**Calculated band gaps of crystals of space group Cm that contain nitrogen**

The table lists band gaps for 7 crystals of space group Cm that contain nitrogen, calculated with revTPSS in VASP 6.6.1. Relaxation of the structures had been done separately with PBEsol. Unlike the other columns, the mean atomic mass does not come from the calculations but from the formula.

```
crystal,band gap (eV),mean atomic mass (u)
Sc2Al3GaN6,2.931,27.05
ScAl3Ga2N6,3.090,29.12
VCrCN,0.000,32.24
Al2AsN,1.460,35.72
ScGa2In3N6,0.727,51.08
Ga2AsN,0.476,57.09
In2AsN,0.000,79.64
```

Going down the group in Al2AsN 1.460 eV, Ga2AsN 0.476 eV, In2AsN 0.000 eV, the band gap becomes smaller each time. A larger band gap mostly goes with a lower mean atomic mass in this table. ScGa2In3N6 and VCrCN do not follow this tendency. ScGa2In3N6 has the larger band gap (0.727 eV against 0.000 eV), but its mean atomic mass is higher (51.08 u against 32.24 u). Of the crystals listed, 3 contain aluminium. Their mean band gap is 2.494 eV, against 0.301 eV for the others.

Whether each of these crystals can actually be made is not established by calculations of this kind, and some are known only on paper.